Set: 7 point defects in crystals that contain sulfur. Quantities: substitution energy, change in volume per atom, gap between filled and empty levels and distance to the site's neighbours. Source: r2SCAN+SOC calculations in the unnamed code.

| crystal | crystal structure | defect | substitution energy (eV) | change in volume (%) | gap between filled and empty levels (eV) | mean distance to neighbours (Å) |
|---|---|---|---|---|---|---|
| Cu2ZnSnS4 | I-4 | Hf-doped, cell of 40 atoms | 0.04 | 2.3 | 0.0 | 2.41 |
| BeAg2SiS4 | I-4 | Ge-doped, cell of 40 atoms | 1.04 | 0.7 | 2.4 | 2.23 |
| ZnS | P6_3mc | W-doped, cell of 32 atoms | 4.72 | 0.6 | 0.4 | 2.34 |
| CdCu2GeS4 | Pmn2_1 | Ga-doped, cell of 32 atoms | -0.79 | 0.1 | 0.0 | 2.28 |
| Cu2HgGeS4 | Pmn2_1 | Si-doped, cell of 32 atoms | -0.92 | -0.9 | 0.5 | 2.15 |
| Ag2S3 | Fdd2 | Cu-doped, cell of 30 atoms | -0.21 | -6.1 | 1.4 | 2.23 |
| InS | Pnnm | Al-doped, cell of 32 atoms | 4.17 | -8.8 | 0.0 | 2.71 |

The 3 crystals that contain copper have a mean gap between filled and empty levels of 0.2 eV. The rest average 1.1 eV. In most cases, where the distance to the site's neighbours is larger, the gap between filled and empty levels is smaller. The trend fails for Ge-doped BeAg2SiS4 against Si-doped Cu2HgGeS4. Distance to the site's neighbours: 2.23 Å and 2.15 Å. Gap between filled and empty levels: 2.4 eV and 0.5 eV. The gap between filled and empty levels of Ge-doped BeAg2SiS4 is larger despite the larger distance to the site's neighbours.

The defects carry no charge. Atoms added or removed are exchanged with the pure elements.